Using CP2K, we computed the maximum gap near the Fermi level, change in volume per atom and distance to the site's neighbours of 9 point defects in crystals that contain molybdenum at the rev-vdW-DF2 level. The results are listed in the table.

```
crystal     crystal structure                                                               defect  max. gap near the Fermi level (eV)  change in volume (%)  mean distance to neighbours (Å)
MoSeS                  P6_3mc  P-doped, +1.5% biaxial strain in the (0001) plane, cell of 24 atoms                                0.42                  -1.4                           2.4176
WMoTe4                  P-3m1                                                              4.17% P                                0.24                  -1.5                           2.4286
WMoS4                   P-6m2                     25% Sc, −0.5% biaxial strain in the (0001) plane                                0.66                  -0.7                           2.4623
Mo4TeSe3S4                 Pm                                                               25% Nb                                0.28                   1.2                           2.4910
MoS2                      R3m                                           In-doped, cell of 36 atoms                                0.71                   2.2                           2.5963
MoTe2                P6_3/mmc                                                             6.25% Sb                                0.39                  -1.2                           2.7787
Mo4Se7S                   R3m                                            I-doped, cell of 24 atoms                                0.56                   2.5                           2.8438
WMoSe3S                  P3m1                                                               25% Bi                                0.91                   4.5                           2.8859
WMoTe2Se2               P-6m2                                           Bi-doped, cell of 24 atoms                                0.21                   0.1                           2.9036
```

Values of the change in volume per atom span the interval between -1.5 %, found for WMoTe4 with 4.17% P, and 4.5 %, found for WMoSe3S with 25% Bi. For the majority of entries, a crystal whose distance to the site's neighbours is larger than that of another also has a larger change in volume per atom. Comparing MoTe2 with 6.25% Sb and Mo4TeSe3S4 with 25% Nb shows a deviation from this behaviour, since MoTe2 with 6.25% Sb combines a larger distance to the site's neighbours (2.7787 Å against 2.4910 Å) with a change in volume per atom that is smaller (-1.2 % against 1.2 %). Averaged over the 6 crystals that contain sulfur, the change in volume per atom is 1.4 %, against -0.9 % for the others. The distance to the site's neighbours of WMoSe3S with 25% Bi (2.8859 Å) is close to that of Bi-doped WMoTe2Se2 (2.9036 Å), while the change in volume per atom of WMoSe3S with 25% Bi (4.5 %) departs clearly from that of Bi-doped WMoTe2Se2 (0.1 %).